**Log entry: minimum direct gaps of crystals that contain calcium**

This entry collects minimum direct gaps of 10 crystals that contain calcium. We calculated everything with HSE06@PBE, using GPAW. All geometries had been relaxed with PBE before this step. The mean atomic mass is not a calculated result. It follows directly from the formula.

```
crystal      structure  mean atomic mass (u)  minimum direct gap (eV)
Ca2Li2Mg2O5      P-3m1                 20.24                    6.048
CaSnF6             R-3                 34.10                    7.728
Ca2MgCdO4         P3m1                 35.11                    2.725
Ba3CaH8          Pm-3m                 38.34                    1.357
Ca2ZrSnO6       P4/mmm                 38.61                    4.675
Ca3ZrSn2O9        Cmmm                 39.52                    4.377
Ca2TaSbO6         I4/m                 47.89                    2.820
CaWO4           I4_1/a                 47.99                    5.848
NaCa2Ta3O10     P4/mmm                 50.37                    4.461
CaCdI2F2          R-3m                 74.05                    4.308
```

We see no clear connection between mean atomic mass and minimum direct gap for these crystals. The minimum direct gap runs from 1.357 eV for Ba3CaH8 up to 7.728 eV for CaSnF6.

Calculations of this kind don't show whether all of these crystals can be made, and some exist only on paper.